The table below gives the mean nearest-neighbour distance and formation energy of 18 crystals of space group Cm, calculated with PET-MAD-S 1.6 in UPET 0.3.1.

```
crystal	mean nearest-neighbour distance (Å)	formation energy (eV/atom)
Ba2SrCdSiGe4	2.821	-0.50
Y2AlIn3N6	2.172	-0.78
Ga6Sb5As	2.592	-0.26
Al2In4SbN5	2.044	-0.30
Al2GaIn2P5	2.401	-0.54
AlIn4Sb2As3	2.614	-0.33
GaBPN	1.801	-0.20
AlIn2AsN2	2.127	-0.35
AlGa3Bi2SbP	2.527	-0.15
Mg2ZnCdS4	2.406	-1.29
Sr2Pb2BiAs2Cl3	2.876	-1.25
YSc2In3N6	2.288	-1.02
BaMgBr2F2	2.324	-3.10
AlGa5N6	1.926	-0.84
AlGaSbN	2.097	-0.38
Pt2TeSe2S	2.510	-0.45
SiGe8Sn	2.456	0.02
Nb2V2CN3	2.066	-1.05
```

Within this set, knowing the formation energy of a crystal says little about its mean nearest-neighbour distance. At 0.02 eV/atom, the formation energy of SiGe8Sn exceeds that of every other entry, and at -3.10 eV/atom, the formation energy of BaMgBr2F2 is below all the rest.